Calculated effective electron mass, effective hole mass and band gap for crystals of three elements

Listed here are the effective electron mass, effective hole mass and band gap of 6 crystals of three elements. All values were obtained from PBEsol+D3(BJ) calculations run in GPAW. Geometries were taken from a previous relaxation with HSE06.

```
crystal   structure  electron mass (mₑ)  hole mass (mₑ)  band gap (eV)
Na3AsSe4      I-43m               0.814             0.9            0.6
ZnSiP2        P-4m2               0.347             0.3            0.7
SnSeS            Pc               0.305             0.6            1.6
In2Ge2O7       C2/m               0.241             1.2            2.1
MgCdS2         P3m1               0.184             0.5            1.8
Mg3ZnSe4      P-43m               0.159             0.4            2.0
```

A larger band gap mostly goes together with a smaller effective electron mass in this table. Exceptions exist, such as In2Ge2O7 compared with MgCdS2. The band gap of In2Ge2O7 (2.1 eV) is larger than that of MgCdS2 (1.8 eV), but its effective electron mass (0.241 mₑ) is larger than 0.184 mₑ. The largest band gap in the table is found for In2Ge2O7 (2.1 eV), and the smallest band gap for Na3AsSe4 (0.6 eV).